Table of distance to the site's neighbours and change in volume per atom for magnesium-doped crystals

This table covers distance to the site's neighbours and change in volume per atom for 8 magnesium-doped crystals. The numbers come from calculations. They were run in UPET with PET-MAD-S 1.6.

| crystal | crystal structure | defect | mean distance to neighbours (Å) | change in volume (%) |
|---|---|---|---|---|
| CaCuP | P6_3/mmc | Mg-doped, cell of 24 atoms | 2.4254 | 2.71 |
| AlGa2AsN2 | P3m1 | Mg-doped, cell of 24 atoms | 2.1146 | 1.12 |
| Al2Ga2InAs5 | R3m | Mg-doped, cell of 30 atoms | 2.5698 | 1.02 |
| Cu2ZnSnS4 | I-4 | Mg-doped, cell of 32 atoms | 2.4324 | 0.92 |
| TiBe12 | I4/mmm | Mg-doped, cell of 52 atoms | 2.7151 | 0.85 |
| AlInSbP | P3m1 | Mg-doped, cell of 36 atoms | 2.6680 | 0.79 |
| InSb | zinc blende | Mg-doped, cell of 32 atoms | 2.7917 | -0.25 |
| AlInAsP | Pm | Mg-doped, cell of 24 atoms | 2.5177 | -0.61 |

Mg-doped InSb has the largest distance to the site's neighbours in the table, at 2.7917 Å. Mg-doped AlGa2AsN2 has the smallest, at 2.1146 Å. There is an inverse trend here. Where the change in volume per atom is larger, the distance to the site's neighbours is mostly smaller. An exception is Mg-doped TiBe12 compared with Mg-doped AlInAsP. Its change in volume per atom is larger: 0.85 % versus -0.61 %. Its distance to the site's neighbours is larger: 2.7151 Å versus 2.5177 Å.